## Calculated volume per atom, formation energy and density of crystals of space group P6_3mc

For 16 crystals of space group P6_3mc we list here the volume per atom, formation energy and density, which were obtained from calculations with MACE-MPA-0, carried out in MACE.

| crystal | volume per atom (Å³) | formation energy (eV/atom) | density (g/cm³) |
|---|---|---|---|
| KMgSb | 40.9 | −0.39 | 2.5 |
| Ca2SiO4 | 14.4 | −3.00 | 2.8 |
| CuSeCN | 19.8 | 0.17 | 3.5 |
| SrSnS3 | 26.5 | −0.92 | 3.8 |
| GaAl3N4 | 10.9 | −1.23 | 3.9 |
| MgZn2Te3 | 31.5 | −0.62 | 4.7 |
| Zn3HgS4 | 21.8 | −0.63 | 5.0 |
| GaIn3N4 | 14.9 | −0.10 | 6.6 |
| HgS | 27.1 | −0.14 | 7.1 |
| La7Ir3 | 30.1 | −0.59 | 8.5 |
| YAuSn | 24.1 | −0.85 | 9.3 |
| TaNbCr4 | 14.0 | −0.07 | 9.5 |
| LuCuSn | 20.8 | −0.57 | 9.5 |
| DyAuSn | 23.9 | −0.83 | 11.1 |
| LuAuSn | 23.0 | −0.77 | 11.8 |
| LuAuGe | 20.2 | −0.79 | 12.2 |

The formation energies range from −3.00 eV/atom for Ca2SiO4 up to 0.17 eV/atom for CuSeCN. In this table the volume per atom does not follow the formation energy in any evident manner.